**Crystals that contain sulfur and their calculated volume per atom and effective hole mass**

I ran PBE+D3 calculations in SIESTA 5.4.2 for 18 crystals that contain sulfur, and the table gives the resulting volume per atom and effective hole mass.

```
crystal	volume per atom (Å³)	hole mass (mₑ)
ZnCd5Se4S2 (P3m1)	26.11	0.3
GaInS2 (R3m)	24.37	0.3
Al4TeSe2S (P3m1)	26.10	0.3
Na3AsS4 (P-42_1c)	21.94	1.0
Sb2SeSI2 (Pmc2_1)	31.62	0.6
Cs3RbGa4S8 (C2)	31.44	2.1
Ga8Te3Se3S2 (Pm)	27.14	0.2
BiSBr (Pnma)	27.81	1.0
Mg6TeSeS4 (R3)	25.07	0.8
Al8Te3Se3S2 (Pm)	27.20	0.3
Ga3In5Se5S3 (Pm)	27.28	0.2
Zn6TeSeS4 (R3)	21.84	0.4
Cd5HgSe4S2 (P3m1)	27.15	0.2
La2TeS2 (I4/mmm)	30.02	0.4
BaS (rock salt)	32.84	0.6
SiS2 (Ibam)	24.54	1.6
CsRb3Ga4S8 (C2)	30.13	1.7
Sb4SeS3I4 (Pm)	31.07	0.7
```

At the upper end of the volume per atom values is BaS with 32.84 Å³. At the lower end is Zn6TeSeS4 with 21.84 Å³. The volume per atom and the effective hole mass vary largely independently of each other in these data.